For 14 crystals that contain cobalt, we calculated the formation energy and net spin moment per atom with PBE, using VASP, and gathered the results in the table.

| crystal | structure | formation energy (eV/atom) | net moment per atom (μB) |
|---|---|---|---|
| Li2Mn3CoO8 | R-3m | -1.782 | 0.571 |
| Cs2CoNiCl6 | P-3m1 | -1.235 | 0.500 |
| Lu2Co12P7 | P-6 | -0.821 | 0.229 |
| Lu2Co3Si5 | C2/c | -0.759 | 0.031 |
| Zr2CoGe4 | Cmcm | -0.577 | 0.000 |
| ZrGa8Co4 | I4/mmm | -0.310 | 0.000 |
| V4Co2C | Fd-3m | -0.302 | 0.250 |
| Ga2Fe3Co3Ni2 | P4mm | -0.146 | 1.315 |
| CoMoGe | P-62m | -0.110 | 0.449 |
| Fe3Co2Pt | Cmmm | -0.049 | 2.051 |
| MnCoNi3Pd3 | P4mm | -0.032 | 1.046 |
| Co2Ir | C2/m | 0.046 | 1.162 |
| Fe2Co7Pd | P3m1 | 0.081 | 1.662 |
| Fe3CoN | R3m | 0.247 | 1.353 |

There is a clear tendency here for a higher formation energy to come with a larger net spin moment per atom. Compare ZrGa8Co4 with Li2Mn3CoO8. ZrGa8Co4 has a higher formation energy, -0.310 eV/atom against -1.782 eV/atom, and still its net spin moment per atom, at 0.000 μB, is smaller than that of Li2Mn3CoO8, at 0.571 μB. Fe3CoN has the highest formation energy in the table, at 0.247 eV/atom, and Li2Mn3CoO8 the lowest, at -1.782 eV/atom. Averaged over the 4 crystals that contain iron, the formation energy is 0.033 eV/atom. Averaged over all the others, it is -0.588 eV/atom.